## Crystals that contain hafnium, minimum direct gap and effective electron mass

Computed with PBE (SIESTA): minimum direct gap and effective electron mass for 13 crystals that contain hafnium. All structures had been relaxed with r2SCAN before these runs. These results say nothing about whether each crystal can be synthesised, and a few of them exist only on paper.

```
crystal	minimum direct gap (eV)	electron mass (mₑ)
Ba2HfTiO6 (Pmm2)	2.7	1.632
Hf2Si2SO7 (Cm)	3.7	1.574
BaSrHfTiO6 (Cm)	2.5	0.625
Sr2ZrHfO6 (P4mm)	3.5	0.603
Mg2HfGeO6 (R3)	4.3	0.498
Hf3SnO8 (P-4m2)	2.6	0.444
Sr3Hf2SnO9 (P4/mmm)	3.3	0.422
ZrHfSn2O6 (P4mm)	2.1	0.344
ZrHfPb2O6 (Fm-3m)	2.4	0.273
HfGe5N8 (I-4)	1.5	0.227
Ba2HfPbO6 (P4/mmm)	0.7	0.173
HfPbSO2 (P4/mmm)	1.5	0.170
HfGeSO2 (P4/mmm)	1.0	0.164
```

Where the effective electron mass is larger, the minimum direct gap is mostly larger as well. One exception is Ba2HfTiO6. Its effective electron mass is larger than that of Mg2HfGeO6 (1.632 mₑ vs 0.498 mₑ), but its minimum direct gap is smaller (2.7 eV vs 4.3 eV).